### Notes on density of states near the Fermi level, degree of spin polarisation near the Fermi level and maximum atomic spin moment in crystals of two elements

Calculated density of states near the Fermi level, degree of spin polarisation near the Fermi level and maximum atomic spin moment for 9 crystals of two elements (PBEsol, GPAW).

| crystal | structure | DOS within 0.2 eV of the Fermi level (states/eV per atom) | degree of spin polarisation (%) | max. spin moment of an atom (μB) |
|---|---|---|---|---|
| CoPt | P4/mmm | 1.099 | 62.2 | 1.835 |
| GaFe3 | I4/mmm | 1.119 | 33.1 | 1.740 |
| Nb2Co7 | C2/m | 1.474 | 45.1 | 0.956 |
| MnIr | CsCl type | 0.833 | 78.2 | 3.230 |
| Co7Pt | Fmm2 | 0.829 | 62.1 | 1.720 |
| FePt | I4_1/amd | 0.878 | 55.0 | 2.828 |
| CoRu | P2/m | 1.399 | 3.0 | 0.753 |
| AlCo | Cm | 0.853 | 23.5 | 0.492 |
| Co2Cu | P2/m | 1.103 | 70.1 | 1.661 |

On the whole, crystals with a larger maximum atomic spin moment also have a higher degree of spin polarisation near the Fermi level, though not without exception. Compare FePt with Co2Cu: FePt has the larger maximum atomic spin moment (2.828 μB against 1.661 μB) but the lower degree of spin polarisation near the Fermi level (55.0 % against 70.1 %). Range of degree of spin polarisation near the Fermi level: from 3.0 % for CoRu up to 78.2 % for MnIr.